This section reports the densities of states near the Fermi level of 12 crystals that contain silver. The values were computed at the r2SCAN level using VASP. Structural relaxation preceded these calculations and was done with PBE. Unlike the other columns, the mean atomic mass comes from the formula alone. Such calculations do not establish that the crystals can be made. Some of them have been described only on paper.

| crystal | DOS within 0.2 eV of the Fermi level (states/eV per atom) | mean atomic mass (u) |
|---|---|---|
| Ni3Ag2Sn2 (C2/m) | 0.60 | 90 |
| In2Ag3Sn2 (C2/m) | 0.32 | 113 |
| Ni2Cu3AgSn2 (Amm2) | 0.43 | 82 |
| Sc2AlAg5 (R-3m) | 0.57 | 82 |
| AgMo (R-3m) | 0.75 | 102 |
| Ag3Au (Cmmm) | 0.26 | 130 |
| Ni3Ag2AuSn2 (Pmm2) | 0.51 | 103 |
| Ag2SnPbS4 (C2/m) | 0.21 | 84 |
| Al2Cu3Ag3 (R-3m) | 0.25 | 71 |
| La2AlAg5 (R-3m) | 0.51 | 106 |
| AgSb3 (Cu3Au type) | 0.56 | 118 |
| SrAg2 (Imma) | 0.35 | 101 |

In this table, the mean atomic mass and the density of states near the Fermi level show no clear relation. AgMo and Ni3Ag2AuSn2 have nearly the same mean atomic mass, at 102 u and 103 u. Their densities of states near the Fermi level, however, differ clearly: 0.75 states/eV per atom and 0.51 states/eV per atom.